**Results table: density of states near the Fermi level, mean nearest-neighbour distance and density of crystals that contain tantalum**

For 8 crystals that contain tantalum, the density of states near the Fermi level, mean nearest-neighbour distance and density were calculated in VASP 6.6.1 at the rev-vdW-DF2 level and are listed below.

| crystal | structure | DOS within 0.2 eV of the Fermi level (states/eV per atom) | mean nearest-neighbour distance (Å) | density (g/cm³) |
|---|---|---|---|---|
| Ta2PdS6 | C2/m | 0.146 | 2.4112 | 6.32 |
| HfTaSnSe6 | P3m1 | 0.293 | 2.6702 | 7.23 |
| TaReSe4 | P2/m | 0.332 | 2.5596 | 9.04 |
| TaWS4 | Pm | 0.430 | 2.4312 | 7.39 |
| TiTaSi2 | P-6m2 | 0.446 | 2.6622 | 7.66 |
| TaPtTe2Se2 | P3m1 | 0.489 | 2.6414 | 8.78 |
| TaWSe4 | P2/m | 0.500 | 2.5743 | 8.91 |
| Ta5W | Cmmm | 1.137 | 2.8097 | 17.17 |

Where density of states near the Fermi level is higher, density is usually higher too. Against the tendency, TiTaSi2 shows a higher density of states near the Fermi level than TaReSe4 (0.446 states/eV per atom vs. 0.332 states/eV per atom), while its density is lower (7.66 g/cm³ vs. 9.04 g/cm³). For the 3 entries that contain tungsten, the mean density of states near the Fermi level comes to 0.689 states/eV per atom. For the rest it is 0.341 states/eV per atom.